For each of the 16 crystals of space group C2/m below, the formation energy, lattice parameter c and band gap were calculated with PBE+D3(BJ), using SIESTA 5.4.2.

```json
[
  {"crystal": "MgZnS10", "formation energy (eV/atom)": -0.2252, "c (Å)": 6.843, "band gap (eV)": 0.656},
  {"crystal": "MgZn2SnO4", "formation energy (eV/atom)": -1.5686, "c (Å)": 6.071, "band gap (eV)": 1.071},
  {"crystal": "RbK5I6", "formation energy (eV/atom)": -1.9186, "c (Å)": 8.626, "band gap (eV)": 4.054},
  {"crystal": "K4AgAuP2", "formation energy (eV/atom)": -0.4489, "c (Å)": 5.893, "band gap (eV)": 1.117},
  {"crystal": "GaAgCl4", "formation energy (eV/atom)": -0.9869, "c (Å)": 6.803, "band gap (eV)": 1.918},
  {"crystal": "MgCdS10", "formation energy (eV/atom)": -0.2339, "c (Å)": 7.791, "band gap (eV)": 0.481},
  {"crystal": "GaCuCl4", "formation energy (eV/atom)": -0.9310, "c (Å)": 6.245, "band gap (eV)": 0.723},
  {"crystal": "Hg6Si2O7", "formation energy (eV/atom)": -1.2764, "c (Å)": 5.948, "band gap (eV)": 0.739},
  {"crystal": "LuAl2GaO6", "formation energy (eV/atom)": -2.8176, "c (Å)": 6.772, "band gap (eV)": 3.245},
  {"crystal": "MgCdCl4", "formation energy (eV/atom)": -1.6997, "c (Å)": 6.520, "band gap (eV)": 3.978},
  {"crystal": "LiGaCl4", "formation energy (eV/atom)": -1.5090, "c (Å)": 6.157, "band gap (eV)": 3.046},
  {"crystal": "Bi2Sb2Te5S", "formation energy (eV/atom)": -0.2216, "c (Å)": 7.426, "band gap (eV)": 0.000},
  {"crystal": "RbK5Cl6", "formation energy (eV/atom)": -2.2851, "c (Å)": 7.742, "band gap (eV)": 5.237},
  {"crystal": "RbK5Br6", "formation energy (eV/atom)": -2.1322, "c (Å)": 8.102, "band gap (eV)": 4.508},
  {"crystal": "MgHgS10", "formation energy (eV/atom)": -0.1818, "c (Å)": 7.863, "band gap (eV)": 0.269},
  {"crystal": "Ba2LaSbO6", "formation energy (eV/atom)": -2.6937, "c (Å)": 6.207, "band gap (eV)": 3.315}
]
```

- MgHgS10 has the highest formation energy in the table, at -0.1818 eV/atom, while LuAl2GaO6 has the lowest, at -2.8176 eV/atom.
- There is a broad tendency for the formation energy to fall as the band gap rises, with some exceptions.
- RbK5I6 does not follow this pattern: its band gap is larger than that of LuAl2GaO6 (4.054 eV against 3.245 eV), yet its formation energy is higher (-1.9186 eV/atom against -2.8176 eV/atom).
- The 4 crystals that contain sulfur have a mean formation energy of -0.2156 eV/atom. For the remainder the mean is -1.6890 eV/atom.